# Longitudinal speed of sound, elastic constant C12, formation energy and mean nearest-neighbour distance of crystals of space group P-3m1, calculated values

The following table holds 16 crystals of space group P-3m1 together with their longitudinal speed of sound, elastic constant C12, formation energy and mean nearest-neighbour distance, all calculated by me with PET-OMat-S in UPET.

```
crystal	longitudinal speed of sound (km/s)	C12 (GPa)	formation energy (eV/atom)	mean nearest-neighbour distance (Å)
Sc2InN3	7.57	101.83	-1.20	2.2738
Ni2Bi3	2.63	56.83	0.15	2.7513
Co6Cu	5.53	123.32	0.04	2.4547
TiAl2Ru3	6.31	137.32	-0.71	2.6100
Nb2AlAsS4	5.52	58.28	-0.72	2.4577
Ta2NbC3	6.68	176.06	-0.60	2.2302
Sc5FeN6	9.09	113.02	-1.60	2.1957
Ta2NbGe3	4.40	92.28	0.04	2.6323
Ti2TaC2N	7.61	155.42	-1.14	2.1683
Zr2Nb4C3	6.06	101.20	-0.53	2.2278
Mg3P2	6.52	51.95	-0.65	2.5947
TiCrSb2	4.44	59.70	-0.16	2.7517
Hf3TiNb2N6	6.42	172.36	-1.53	2.2220
ZrHfTaN3	5.96	176.12	-1.53	2.2409
HgPd2Se3	2.82	35.18	-0.32	2.5657
In3CuAu2Sn6	2.33	31.17	-0.03	2.8657
```

Among these crystals, the elastic constant C12 of ZrHfTaN3 is highest, at 176.12 GPa, while that of In3CuAu2Sn6 is lowest, at 31.17 GPa. In most cases, the crystal with the higher elastic constant C12 has the smaller mean nearest-neighbour distance. I note an exception in TiAl2Ru3 and Zr2Nb4C3: TiAl2Ru3 has the higher elastic constant C12 (137.32 GPa, against 101.20 GPa for Zr2Nb4C3), while its mean nearest-neighbour distance of 2.6100 Å is larger than the 2.2278 Å of Zr2Nb4C3. Comparing TiCrSb2 with HgPd2Se3 gives another exception: although TiCrSb2 has the higher elastic constant C12, 59.70 GPa against 35.18 GPa, its mean nearest-neighbour distance (2.7517 Å) is larger than that of HgPd2Se3 (2.5657 Å). The 4 crystals that contain tantalum have a mean elastic constant C12 of 149.97 GPa. For the others the mean is 86.85 GPa.